### Band gaps for a set of crystals with the zinc-blende structure

The table below lists the band gaps of 10 crystals with the zinc-blende structure, calculated with HSE06 in PySCF. Structural relaxation was carried out separately, with PBE, before the present calculations. The mean atomic mass is derived from the formula alone and does not come from the calculations.

```
crystal  band gap (eV)  mean atomic mass (u)
BN               5.964                  12.4
ScN              3.621                  29.5
ZnS              2.928                  48.7
GaP              2.298                  50.3
CuI              2.062                  95.2
CdS              1.730                  72.2
CdTe             1.176                 120.0
CdSe             1.095                  95.7
ZrC              0.922                  51.6
InAs             0.000                  94.9
```

Of the crystals in the table, BN has the largest band gap (5.964 eV) and InAs the smallest (0.000 eV). Crystals with a larger band gap tend to have a lower mean atomic mass. CuI and ZrC run against this tendency. CuI has the larger band gap of the two (2.062 eV against 0.922 eV), yet its mean atomic mass is higher (95.2 u against 51.6 u). Along CdS 1.730 eV, CdSe 1.095 eV, CdTe 1.176 eV, where a single element moves down its group, the band gap rises at some steps and falls at others.